The table gives minimum direct gap and ionisation energy for 6 sheets that contain tellurium, calculated with rSCAN in VASP. Structures come from an earlier relaxation with PBEsol.

```
crystal     minimum direct gap (eV)  ionisation energy (eV)
As2Te3                         1.16                   4.628
WMoTe4                         1.27                   4.952
GeSnBi4Te8                     1.07                   5.060
Bi3SbTe6                       1.32                   5.415
GaTe                           2.20                   5.543
GaIn2Te3                       1.91                   5.649
```

Where the minimum direct gap is larger, the ionisation energy is mostly higher too. As2Te3 and GeSnBi4Te8 go against this tendency. The minimum direct gap of As2Te3 is 1.16 eV and that of GeSnBi4Te8 is 1.07 eV, but the ionisation energy of As2Te3, 4.628 eV, is lower than that of GeSnBi4Te8, 5.060 eV. GaTe has the largest minimum direct gap in the table, 2.20 eV. The smallest belongs to GeSnBi4Te8, with 1.07 eV.